### Numerical experiment: density and band gap of crystals that contain aluminium

Recorded below are the density and band gap of 17 crystals that contain aluminium. Every value was calculated with optB88-vdW using SIESTA 5.4.2.

| crystal | structure | density (g/cm³) | band gap (eV) |
|---|---|---|---|
| AlB5N6 | P31m | 3.4 | 5.370 |
| LaLuAl2O6 | R32 | 7.2 | 4.727 |
| YAlO3 | R32 | 4.7 | 4.071 |
| LuAlO3 | R32 | 7.3 | 4.009 |
| LaAlO3 | Imma | 6.3 | 3.743 |
| AlGa2N3 | P3m1 | 5.0 | 2.273 |
| Ga3AlN4 | Cm | 5.2 | 2.231 |
| AlSbO4 | P6_3mc | 2.4 | 2.141 |
| InAlN2 | R-3m | 6.4 | 1.541 |
| Al3InAs4 | P-43m | 4.1 | 1.212 |
| Al2GaAs3 | P3m1 | 4.0 | 0.857 |
| AlGaInN3 | P3m1 | 5.4 | 0.791 |
| AlIn3N4 | P-43m | 6.0 | 0.471 |
| AlIr | CsCl type | 13.1 | 0.000 |
| ZrAl3 | Cu3Au type | 4.0 | 0.000 |
| NbAl5 | P6_322 | 3.8 | 0.000 |
| AlIn5As4N2 | Pmm2 | 5.5 | 0.000 |

The density ranges from 2.4 g/cm³ for AlSbO4 to 13.1 g/cm³ for AlIr. Ordering the crystals by band gap does not bring the density into any recognisable order.